**A table of volume per atom, density and formation energy for crystals that contain niobium**

Using PBE+D3(BJ) in VASP 6.6.1, we obtained the volume per atom, density and formation energy of 15 crystals that contain niobium. The table shows them. Mean atomic masses are taken from the formula alone.

```
crystal       structure  volume per atom (Å³)  density (g/cm³)  formation energy (eV/atom)  mean atomic mass (u)
NbBiSe4          Pmn2_1                  25.6              6.7                      -0.481                 103.0
Nb2W2TeSe2S5         Pm                  19.6              7.0                      -0.853                  83.3
NbSbAs2Br2        P-6m2                  26.1              5.6                      -0.193                  87.4
NbMoSe4            Pmma                  20.3              6.9                      -0.756                  84.1
TaNbW2S8           Pmm2                  18.0              6.9                      -1.043                  74.8
Nb2Mo2Se7S         P3m1                  20.1              6.6                      -0.784                  80.2
NbSbP2Cl2          P3m1                  21.4              4.5                      -0.311                  57.9
Nb4Se5S3           P3m1                  19.7              6.1                      -0.975                  71.9
Nb4Te3Se5          P3m1                  22.8              7.0                      -0.679                  95.8
NbV2ReS8           P3m1                  17.1              5.2                      -0.884                  53.1
NbPt2Te6           C2/m                  25.4              9.1                      -0.261                 138.7
NbIBrO               C2                  24.6              5.3                      -1.632                  78.9
Hf3Nb2Te10        P-3m1                  26.8              8.2                      -0.636                 133.2
NbPt2Se6           C2/m                  21.2              8.3                      -0.404                 106.3
NbSbO4           Pmn2_1                  15.3              5.0                      -2.085                  46.4
```

- The density ranges from 4.5 g/cm³ for NbSbP2Cl2 to 9.1 g/cm³ for NbPt2Te6.
- Crystals with a higher density tend to have a higher mean atomic mass.
- TaNbW2S8 and NbSbAs2Br2 go against this trend. The density of TaNbW2S8 is higher (6.9 g/cm³ against 5.6 g/cm³). Yet its mean atomic mass is lower: 74.8 u against 87.4 u.
- NbSbAs2Br2 is less dense than TaNbW2S8 despite its heavier atoms. The reason is the room they take up: the volume per atom is 26.1 Å³, against 18.0 Å³ for TaNbW2S8.
- For the 3 crystals that contain antimony, the density averages 5.0 g/cm³. The remaining crystals average 6.9 g/cm³.